**Lattice parameter b, density and lattice parameter a calculated for crystals of space group Pc that contain oxygen**

The table contains 10 crystals of space group Pc that contain oxygen together with their lattice parameter b, density and lattice parameter a, which were calculated with SevenNet-l3i5 in SevenNet.

<table>
<tr><th>crystal</th><th>b (Å)</th><th>density (g/cm³)</th><th>a (Å)</th></tr>
<tr><td>HfSiO4</td><td>4.8634</td><td>7.52</td><td>4.7282</td></tr>
<tr><td>HfGeO4</td><td>4.9441</td><td>8.13</td><td>4.9004</td></tr>
<tr><td>ZrGeO4</td><td>4.9918</td><td>5.73</td><td>4.9326</td></tr>
<tr><td>Li2AlGaO4</td><td>5.3902</td><td>3.35</td><td>5.0252</td></tr>
<tr><td>TiWO4</td><td>5.0666</td><td>7.55</td><td>5.0316</td></tr>
<tr><td>ZrTiO4</td><td>5.0106</td><td>4.96</td><td>5.0326</td></tr>
<tr><td>VWO4</td><td>4.9986</td><td>7.65</td><td>5.0592</td></tr>
<tr><td>SiGeO4</td><td>5.1784</td><td>2.89</td><td>5.1137</td></tr>
<tr><td>HfWO4</td><td>5.1875</td><td>10.05</td><td>5.1521</td></tr>
<tr><td>ZrWO4</td><td>5.2321</td><td>7.85</td><td>5.1753</td></tr>
</table>

When the crystals were compared, those with a larger lattice parameter a mostly also had a larger lattice parameter b. An exception to this was VWO4: its lattice parameter a (5.0592 Å) was larger than that of Li2AlGaO4 (5.0252 Å), but its lattice parameter b (4.9986 Å) was smaller than that of Li2AlGaO4 (5.3902 Å).